**Work function and density of states near the Fermi level for a set of films with (110) faces**

Calculations with BLYP in SIESTA 5.4.2 provided the work function and density of states near the Fermi level of 18 films with (110) faces, which are summarized in the table below. Structural relaxation had been done separately, with PBEsol, prior to the calculations reported here.

| crystal | crystal structure | film | work function (eV) | DOS within 0.2 eV of the Fermi level (states/eV per atom) |
|---|---|---|---|---|
| TiFeSb(110) | half-Heusler | 10.4 Å | 3.432 | 0.97 |
| InPd(110) | CsCl type | 13.8 Å | 4.018 | 0.42 |
| BaGe2(110) | I4_1/amd | 5.0 Å | 1.985 | 0.26 |
| Sc2ZnAl(110) | Heusler | 4.7 Å | 2.485 | 1.27 |
| AlPd(110) | – | 10 Å, Al at the surface | 3.981 | 0.42 |
| Fe3Si(110) | Fm-3m | 7.8 Å | 4.191 | 0.88 |
| CoNiPt2(110) | Pmmm | 4.3 Å | 4.771 | 1.52 |
| HfCoW(110) | Fmmm | 4.3 Å | 3.195 | 1.31 |
| AlFe2Co(110) | P4/mmm | 3.9 Å | 3.950 | 0.92 |
| FeCo2NiB2(110) | Fmm2 | 5.4 Å | 4.129 | 0.79 |
| TiCu2Au(110) | P4/mmm | 4.5 Å | 3.819 | 0.91 |
| CoCu3(110) | Pmmm | 6.1 Å | 4.511 | 0.82 |
| FePd(110) | P4/mmm | 7.6 Å | 4.033 | 0.96 |
| Al5Cu3Ru2(110) | C2/m | 11.9 Å | 3.930 | 0.38 |
| HfN(110) | rock salt | 12.7 Å | 2.835 | 0.44 |
| CoSi2(110) | – | 8 Å, Si at the surface | 4.466 | 0.66 |
| Nb6C5(110) | C2/m | 4.5 Å | 2.645 | 0.75 |
| FeNi2Pt(110) | Imma | 4.2 Å | 4.711 | 1.06 |

Comparing the work function with the density of states near the Fermi level across the table reveals no consistent pattern.